The table lists minimum direct gap and mean nearest-neighbour distance for 8 crystals that contain chlorine. We compute all values with PW91 in GPAW.

| crystal | minimum direct gap (eV) | mean nearest-neighbour distance (Å) |
|---|---|---|
| Sr2P2CCl2 (C2/m) | 1.718 | 2.378 |
| Cs2SnCl6 (Fm-3m) | 2.660 | 2.766 |
| SnClF (P4/nmm) | 2.858 | 2.684 |
| PbClF (P4/nmm) | 3.418 | 2.740 |
| Sr2H2BrCl (P4mm) | 4.083 | 2.711 |
| CsCl (CsCl type) | 5.068 | 3.624 |
| CaClF (P4/nmm) | 5.663 | 2.569 |
| SrClF (P4/nmm) | 5.952 | 2.712 |

The minimum direct gap spans from 1.718 eV for Sr2P2CCl2 to 5.952 eV for SrClF. We find no clear link between the minimum direct gap and the mean nearest-neighbour distance for these crystals.